Crystals of space group Imm2 and their calculated shear modulus and Debye temperature

The shear modulus and Debye temperature given here for 10 crystals of space group Imm2 were obtained by calculation, with PET-MAD-S 1.6 as the method and UPET as the code.

```
crystal        shear modulus (GPa)  elastic Debye temperature (K)
TiNb3N4                      214.4                         798.27
Zr3HfNbC3N2                  157.5                         624.73
TaNbCN                       157.1                         555.38
ZrHfNbN3                      98.8                         470.45
Nb2AsP                        93.2                         463.59
Si3Ge2Sn                      40.6                         362.91
Al2In6Sb2As5P                 25.7                         244.66
ZnAg3                         31.6                         236.14
Al3In2Sb5                     24.1                         234.31
Mg2Hg3Te4Se                   12.4                         147.81
```

As a broad tendency, the crystals with a higher Debye temperature are also the ones with a higher shear modulus, though not in every case. The tendency does not hold for Al2In6Sb2As5P and ZnAg3. Here the crystal with the higher Debye temperature is Al2In6Sb2As5P (244.66 K against 236.14 K), but the shear modulus of Al2In6Sb2As5P (25.7 GPa) is lower than that of ZnAg3 (31.6 GPa). Of the crystals in the table, TiNb3N4 has the highest shear modulus, at 214.4 GPa, and Mg2Hg3Te4Se the lowest shear modulus, at 12.4 GPa.